**Crystals that contain zinc compared by elastic constant C11 and transverse speed of sound**

Listed here are 13 crystals that contain zinc with their elastic constant C11 and transverse speed of sound, all calculated at the PET-MAD-S 1.6 level using UPET 0.3.1.

```
crystal             C11 (GPa)  transverse speed of sound (km/s)
LiZnPTe4 (I-4)          37.46                             1.553
Zn6Bi3As (R-3m)         55.12                             0.954
K2ZnCdBi2 (P-6m2)       67.93                             1.710
ZnCdPb2As4 (I-4)        71.81                             1.886
ZnCdSn2As4 (I-4)        78.07                             2.208
Zn6CdTe4Se3 (R3m)       85.42                             2.078
ZnSnAs2 (I-42d)         85.94                             2.443
ZnCdSe2 (P-4m2)         86.81                             1.983
Zn5Te4S (R3m)           88.52                             2.175
Zn4SeS3 (P-43m)         98.34                             2.722
ZnS (wurtzite)         122.06                             2.833
ZnO (rock salt)        248.94                             3.291
ZnPt3 (Cu3Au type)     264.50                             1.932
```

ZnPt3 has the highest elastic constant C11 in the table (264.50 GPa), and LiZnPTe4 the lowest elastic constant C11 (37.46 GPa). Crystals with a higher elastic constant C11 tend to have a higher transverse speed of sound as well. Not every pair fits. ZnPt3 has an elastic constant C11 of 264.50 GPa and ZnSnAs2 one of 85.94 GPa, yet the transverse speed of sound of ZnPt3 (1.932 km/s) is lower than that of ZnSnAs2 (2.443 km/s).